**Computed defect formation energy and density of states near the Fermi level across zirconium vacancies**

Using SIESTA with PBE, we obtained the defect formation energy and density of states near the Fermi level of 15 zirconium vacancies, listed below.

| crystal | crystal structure | defect | defect formation energy (eV) | DOS within 0.4 eV of the Fermi level (states/eV per atom) |
|---|---|---|---|---|
| Zr2Hf3N5 | R-3m | Zr vacancy, cell of 29 atoms | 2.44 | 0.3 |
| ZrTiN2 | R-3m | Zr vacancy, cell of 27 atoms | 2.46 | 0.3 |
| ZrHfTiN3 | I4mm | Zr vacancy, cell of 29 atoms | 2.74 | 0.3 |
| Zr2TiN3 | P-3m1 | Zr vacancy, cell of 23 atoms | 3.08 | 0.3 |
| Zr3TiN4 | Pm-3m | Zr vacancy, cell of 31 atoms | 3.53 | 0.4 |
| Zr3AlN | Cmcm | Zr vacancy (15-fold site), cell of 29 atoms | 3.60 | 0.6 |
| ZrAlB4 | Pmmm | Zr vacancy, cell of 23 atoms | 3.61 | 0.2 |
| Zr5C2N3 | R-3m | Zr vacancy (site 3 of 3), cell of 39 atoms | 3.74 | 0.2 |
| ZrN | Cmcm | Zr vacancy, +2.25% biaxial strain in the (10-10) plane, cell of 31 atoms | 4.30 | 0.3 |
| ZrTa2C3 | Pmmn | Zr vacancy, cell of 23 atoms | 6.31 | 0.3 |
| ZrTaC2 | P4/mmm | Zr vacancy, cell of 31 atoms | 6.69 | 0.3 |
| Zr4MoC5 | R-3m | Zr vacancy (site 1 of 2), cell of 29 atoms | 7.40 | 0.3 |
| Zr3NbC4 | R-3m | Zr vacancy (site 1 of 2), cell of 31 atoms | 8.11 | 0.3 |
| Zr4C3N | Pm-3m | Zr vacancy (next to 6 C), cell of 31 atoms | 8.30 | 0.3 |
| ZrTiC2 | R-3m | Zr vacancy, cell of 27 atoms | 8.66 | 0.3 |

The density of states near the Fermi level does not follow the defect formation energy in any obvious way here. The Zr vacancy in Zr3TiN4 and the Zr vacancy in Zr3AlN are close in defect formation energy (3.53 eV, 3.60 eV) yet far apart in density of states near the Fermi level (0.4 states/eV per atom, 0.6 states/eV per atom). The defects carry no charge, and their energies are taken relative to the pure elements as the source and sink of atoms.